Films that contain gallium compared by work function, band gap, mean nearest-neighbour distance and surface energy

We start from 8 films that contain gallium. For each of them the table gives the work function, band gap, mean nearest-neighbour distance and surface energy, calculated at the r2SCAN level with the unnamed plane-wave code.

```
crystal,crystal structure,film,work function (eV),band gap (eV),mean nearest-neighbour distance (Å),surface energy (J/m²)
GaNiPdAs(010),Pmn2_1,11.3 Å,4.870,0.0,2.400,1.344
ScAl2GaP4(110),P4/mmm,7.7 Å,4.695,0.0,2.480,0.615
GaCuO2(10-10),R-3m,4.3 Å,5.500,0.0,1.831,2.015
GaNi2As(010),Pmn2_1,10.9 Å,4.361,0.0,2.341,1.931
TiGa3(111),Cu3Au type,11.4 Å,4.316,0.0,2.703,0.432
GaInN2(010),R-3m,4.8 Å,4.830,0.0,2.133,1.950
MgGa3Ni4(10-10),R-3m,3.6 Å,3.958,0.0,2.364,1.620
GaIn(110),CsCl type,12.5 Å,3.953,0.0,3.042,0.402
```

No crystal in the table exceeds GaCuO2(10-10) in surface energy (2.015 J/m²), and none falls below GaIn(110) (0.402 J/m²). The mean nearest-neighbour distance runs strictly against the surface energy here: every pair of crystals is ordered the other way by the two.